## Density of states near the Fermi level, Debye temperature and Fermi velocity of crystals of two elements

Collected below are 14 crystals of two elements and their density of states near the Fermi level, Debye temperature and Fermi velocity, each value the result of an LDA calculation in VASP.

| crystal | DOS within 0.2 eV of the Fermi level (states/eV per atom) | elastic Debye temperature (K) | mean Fermi velocity (×10⁵ m/s) |
|---|---|---|---|
| RhSn2 (fluorite) | 0.4 | 242.5 | 8.59 |
| ZnAg3 (Cmmm) | 0.2 | 246.1 | 11.34 |
| YAg (CsCl type) | 0.7 | 252.3 | 5.37 |
| SiSn (NiAs type) | 0.5 | 253.1 | 10.64 |
| YRh (CsCl type) | 0.5 | 268.1 | 4.89 |
| NbGe (rock salt) | 0.7 | 359.7 | 4.91 |
| VFe (CsCl type) | 1.5 | 377.8 | 2.59 |
| TiMo2 (CdI2 type) | 1.0 | 395.7 | 4.16 |
| Al3Cu (Cu3Au type) | 0.4 | 425.2 | 12.22 |
| ZrS (rock salt) | 0.6 | 429.3 | 8.36 |
| NiIr3 (P4/mmm) | 1.1 | 441.3 | 4.17 |
| MnFe (CsCl type) | 1.2 | 542.8 | 2.94 |
| AlFe (CsCl type) | 1.1 | 651.1 | 3.28 |
| MnFe2 (CdI2 type) | 1.6 | 674.4 | 3.06 |

As a rule, density of states near the Fermi level and Debye temperature rise together in this table. Not every pair fits. With a density of states near the Fermi level of 0.7 states/eV per atom, YAg is ahead of Al3Cu at 0.4 states/eV per atom, but its Debye temperature of 252.3 K is lower than the 425.2 K of Al3Cu. For Debye temperature, the 4 crystals that contain iron average 561.5 K, against 331.3 K for the others.